**Crystals that contain iodine: calculated Fermi velocity and density of states near the Fermi level**

The table below lists the Fermi velocity and density of states near the Fermi level of 7 crystals that contain iodine, calculated with r2SCAN in VASP. Before these calculations, all structures were relaxed with a different method, PBE+D3(BJ).

| crystal | structure | mean Fermi velocity (×10⁵ m/s) | DOS within 0.2 eV of the Fermi level (states/eV per atom) |
|---|---|---|---|
| NbSbI | R3m | 2.743 | 0.96 |
| NbBiI | P3m1 | 2.891 | 1.02 |
| NbPI | P3m1 | 3.088 | 0.95 |
| ZrMoPI | Pmm2 | 3.241 | 0.48 |
| NbSbI | P3m1 | 3.782 | 0.77 |
| NbAsI | P3m1 | 3.788 | 0.73 |
| AlAuPI | R3m | 4.946 | 0.28 |

On the whole, the higher the density of states near the Fermi level, the lower the Fermi velocity. The rule does not hold for every pair. Although NbBiI has the higher density of states near the Fermi level (1.02 states/eV per atom, compared with 0.96 states/eV per atom for NbSbI (R3m)), its Fermi velocity of 2.891 ×10⁵ m/s is higher than the 2.743 ×10⁵ m/s of NbSbI (R3m).